Minimum direct gaps in crystals of space group P-3m1

I ran HSE06@PBE calculations in GPAW for 11 crystals of space group P-3m1, and the table collects the resulting minimum direct gaps. All structures were first relaxed with r2SCAN, and the calculations start from those. No calculation lies behind the mean atomic mass. The formula fixes it.

```
crystal   mean atomic mass (u)  minimum direct gap (eV)
CsAu3S2                    131                      2.9
KAgI2                      100                      3.4
K2AgI3                      94                      3.6
Ge3Te2Se                    92                      0.6
Cs3BrCl2                    92                      5.7
KAgBr2                      77                      3.7
SrZn2As2                    74                      1.0
LuYAl2O6                    41                      5.8
MgBe2As2                    38                      3.1
CaAl2C2                     24                      2.9
MgBe2P2                     21                      3.5
```

If I sort the table by minimum direct gap, LuYAl2O6 comes out on top at 5.8 eV and Ge3Te2Se at the bottom at 0.6 eV. There is no obvious pattern connecting the mean atomic mass with the minimum direct gap in this set.